### Crystals that contain gold, calculated density of states near the Fermi level and Fermi velocity

The table below gives the density of states near the Fermi level and Fermi velocity of 8 crystals that contain gold, which I calculated with LDA in SIESTA. All structures used here had first been relaxed with PBE. I did not calculate the mean atomic mass. It follows from the chemical formula.

| crystal | structure | mean atomic mass (u) | DOS within 0.2 eV of the Fermi level (states/eV per atom) | mean Fermi velocity (×10⁵ m/s) |
|---|---|---|---|---|
| MnCo2Au | Pmm2 | 92 | 0.938 | 2.27 |
| CoAgAu2 | Pmm2 | 140 | 1.149 | 2.57 |
| NbAuGeC | R3m | 94 | 0.427 | 5.09 |
| InAuSb2 | R3m | 139 | 0.659 | 5.74 |
| AlAuTe2 | R-3m | 120 | 0.453 | 7.12 |
| Ag2AuSn | Heusler | 133 | 0.294 | 10.79 |
| CuAuSn2 | P-3m1 | 124 | 0.339 | 11.41 |
| Zn2AuPd | Heusler | 109 | 0.308 | 11.63 |

The density of states near the Fermi level is highest for CoAgAu2 and lowest for Ag2AuSn. Crystals with a higher density of states near the Fermi level mostly have a lower Fermi velocity. CoAgAu2 goes against this. Its density of states near the Fermi level is higher than that of MnCo2Au (1.149 states/eV per atom against 0.938 states/eV per atom), yet its Fermi velocity is higher (2.57 ×10⁵ m/s against 2.27 ×10⁵ m/s).